For 8 crystals of two elements, the following table gives the density and density of states near the Fermi level. These values come from calculations with PBE, carried out in VASP 6.6.1.

```
crystal           density (g/cm³)  DOS within 0.2 eV of the Fermi level (states/eV per atom)
Al2Ni (Immm)                4.613                                                        0.3
Ge5Sn (R32)                 6.416                                                        0.5
Zn5Sn (R32)                 6.612                                                        0.3
CdAs (NiAs type)            6.654                                                        0.6
Sn5Sb (Cm)                  6.910                                                        0.5
Mn2Sb (P4/nmm)              7.746                                                        1.0
WMo7 (P2/m)                11.198                                                        0.6
TaCr (Cmmm)                12.826                                                        0.9
```

A close similarity in density does not guarantee one in density of states near the Fermi level. Zn5Sn (6.612 g/cm³) and CdAs (6.654 g/cm³) are a case in point, with a density of states near the Fermi level of 0.3 states/eV per atom and 0.6 states/eV per atom. Crystals with a higher density tend to have a higher density of states near the Fermi level as well, although this is a tendency rather than a strict rule. Compare Zn5Sn with Ge5Sn: Zn5Sn has the higher density, 6.612 g/cm³ against 6.416 g/cm³, while its density of states near the Fermi level of 0.3 states/eV per atom is lower than the 0.5 states/eV per atom of Ge5Sn.